We used Quantum ESPRESSO with PBE to calculate the distance to the site's neighbours, change in volume per atom and maximum gap near the Fermi level of 6 arsenic-doped crystals that contain sulfur. The table shows what came out.

| crystal | crystal structure | defect | mean distance to neighbours (Å) | change in volume (%) | max. gap near the Fermi level (eV) |
|---|---|---|---|---|---|
| Zn2SeS | R3m | As-doped, cell of 28 atoms | 2.41 | -0.19 | 1.1 |
| Al2CS | R3m | As-doped, −2% biaxial strain in the (0001) plane, cell of 28 atoms | 2.36 | 1.26 | 0.6 |
| Zn6Te2SeS3 | P3m1 | As-doped, cell of 36 atoms | 2.41 | 0.29 | 0.5 |
| Cd4Se3S | P-43m | As-doped, cell of 32 atoms | 2.62 | 0.72 | 0.4 |
| Cd2TeS | P-4m2 | As-doped, cell of 32 atoms | 2.64 | 0.54 | 0.3 |
| SnPbTeS | R3m | As-doped, cell of 28 atoms | 3.01 | -1.72 | 0.2 |

Most of the time, the crystals whose distance to the site's neighbours is larger are the ones whose maximum gap near the Fermi level is smaller. As-doped Zn2SeS and As-doped Al2CS depart from this pattern. The distance to the site's neighbours is larger for As-doped Zn2SeS (2.41 Å) than for As-doped Al2CS (2.36 Å), yet the maximum gap near the Fermi level of As-doped Zn2SeS, at 1.1 eV, is larger than the 0.6 eV found for As-doped Al2CS.